This table gives the minimum direct gap, electron affinity and ionisation energy of 9 films that contain oxygen. All values were calculated with PBEsol+D3(BJ) using Quantum ESPRESSO 7.5. Prior to these calculations, the crystal structures were relaxed with PBEsol.

```json
[
  {"crystal": "GeO2(001)", "crystal structure": "P4_12_12", "film": "5.4 Å", "minimum direct gap (eV)": 2.0, "electron affinity (eV)": 6.021, "ionisation energy (eV)": 8.050},
  {"crystal": "SnO2(001)", "crystal structure": "rutile", "film": "8.0 Å", "minimum direct gap (eV)": 0.6, "electron affinity (eV)": 5.864, "ionisation energy (eV)": 6.465},
  {"crystal": "In2O3(0001)", "crystal structure": "R-3c", "film": "9.7 Å", "minimum direct gap (eV)": 1.4, "electron affinity (eV)": 5.114, "ionisation energy (eV)": 6.549},
  {"crystal": "ZnCdO2(11-20)", "crystal structure": "P3m1", "film": "10.1 Å", "minimum direct gap (eV)": 0.7, "electron affinity (eV)": 5.114, "ionisation energy (eV)": 5.768},
  {"crystal": "InHO2(100)", "crystal structure": "Pmn2_1", "film": "9.9 Å", "minimum direct gap (eV)": 1.7, "electron affinity (eV)": 4.874, "ionisation energy (eV)": 6.550},
  {"crystal": "SiGeO4(001)", "crystal structure": "P2_1/c", "film": "4.7 Å", "minimum direct gap (eV)": 4.3, "electron affinity (eV)": 3.945, "ionisation energy (eV)": 8.222},
  {"crystal": "K2SeCl2O5(010)", "crystal structure": "–", "film": "11 Å, Se at the surface", "minimum direct gap (eV)": 2.4, "electron affinity (eV)": 3.577, "ionisation energy (eV)": 5.932},
  {"crystal": "K2SCl2O5(010)", "crystal structure": "–", "film": "11 Å, S at the surface", "minimum direct gap (eV)": 3.5, "electron affinity (eV)": 2.847, "ionisation energy (eV)": 6.309},
  {"crystal": "KClO3(010)", "crystal structure": "–", "film": "11 Å, O at the surface", "minimum direct gap (eV)": 5.1, "electron affinity (eV)": 1.626, "ionisation energy (eV)": 6.751}
]
```

KClO3(010) has the largest minimum direct gap in the table, at 5.1 eV, while the smallest minimum direct gap, 0.6 eV, belongs to SnO2(001). There is a general tendency for the minimum direct gap to be smaller when the electron affinity is larger. The tendency does not hold for GeO2(001) and ZnCdO2(11-20). The electron affinity of GeO2(001) is larger (6.021 eV, against 5.114 eV for ZnCdO2(11-20)). Its minimum direct gap is larger (2.0 eV, against 0.7 eV). I find a mean minimum direct gap of 3.7 eV for the 3 crystals that contain potassium, and 1.8 eV for the rest.